Volume per atom and density for a set of crystals that contain scandium

Calculations with MACE-MPA-0+D3(BJ) in MACE give the volume per atom and density of the 10 crystals that contain scandium listed here.

| crystal | structure | volume per atom (Å³) | density (g/cm³) |
|---|---|---|---|
| LaSc2RuO6 | R3 | 12.6 | 5.597 |
| Sc2Ge2O7 | C2/m | 12.6 | 4.146 |
| YScO3 | Pmn2_1 | 11.7 | 5.157 |
| LuScBr2O2 | P4mm | 18.4 | 6.176 |
| Sc4InN5 | R-3m | 11.5 | 5.268 |
| ScInO3 | C2/m | 12.8 | 5.397 |
| Ba2ScTaO6 | Fm-3m | 14.1 | 7.017 |
| NaSc2AgO4 | C2/m | 12.2 | 4.830 |
| LaMgScO4 | I4mm | 12.3 | 5.262 |
| Sc4Al3N7 | R-3m | 10.0 | 4.271 |

There is a tendency for a larger volume per atom to go with a higher density. Sc2Ge2O7 and Sc4InN5 go against this tendency. The volume per atom of Sc2Ge2O7 is larger (12.6 Å³ against 11.5 Å³), while its density is lower: 4.146 g/cm³ against 5.268 g/cm³. Density can be written as mean atomic mass divided by volume per atom, and with units of u and Å³ the conversion factor to g/cm³ is 1.6605.